The table below lists the ionisation energy, minimum direct gap and electron affinity of 8 films with (010) faces. All values were calculated with PBEsol+D3 in GPAW 26.7.0. All structures were first relaxed with PBEsol. Only then were the listed properties calculated, with a different method.

<table>
<tr><th>crystal</th><th>crystal structure</th><th>film</th><th>ionisation energy (eV)</th><th>minimum direct gap (eV)</th><th>electron affinity (eV)</th></tr>
<tr><td>SiGeO4(010)</td><td>Cmmm</td><td>12.3 Å</td><td>7.81</td><td>2.357</td><td>5.465</td></tr>
<tr><td>SnSiO4(010)</td><td>P2_1/c</td><td>9.1 Å</td><td>7.64</td><td>1.821</td><td>5.820</td></tr>
<tr><td>MgCd3Se2S2(010)</td><td>Cm</td><td>6.3 Å</td><td>5.92</td><td>1.934</td><td>3.987</td></tr>
<tr><td>Ga5As3P2(010)</td><td>Cm</td><td>3.9 Å</td><td>5.38</td><td>1.788</td><td>3.743</td></tr>
<tr><td>MgGeAs2(010)</td><td>Pna2_1</td><td>8.4 Å</td><td>5.24</td><td>1.260</td><td>4.187</td></tr>
<tr><td>AlGaAsP(010)</td><td>Pmc2_1</td><td>20.4 Å</td><td>5.17</td><td>1.182</td><td>4.222</td></tr>
<tr><td>AlGaInAs3(010)</td><td>Imm2</td><td>8.2 Å</td><td>5.04</td><td>1.169</td><td>4.103</td></tr>
<tr><td>AlGa2In3As3P3(010)</td><td>Cm</td><td>12.2 Å</td><td>4.97</td><td>1.193</td><td>3.983</td></tr>
</table>

Of the crystals listed, SiGeO4(010) has the highest ionisation energy, at 7.81 eV, and AlGa2In3As3P3(010) has the lowest ionisation energy, at 4.97 eV. Broadly, the minimum direct gap follows the ionisation energy: a higher ionisation energy mostly goes with a larger minimum direct gap. Compare SnSiO4(010) with MgCd3Se2S2(010): the ionisation energy of SnSiO4(010) is higher (7.64 eV against 5.92 eV), while its minimum direct gap is smaller (1.821 eV against 1.934 eV). This runs against the tendency. For the 5 crystals that contain arsenic, the mean ionisation energy comes to 5.16 eV. The remaining crystals give a mean of 7.12 eV.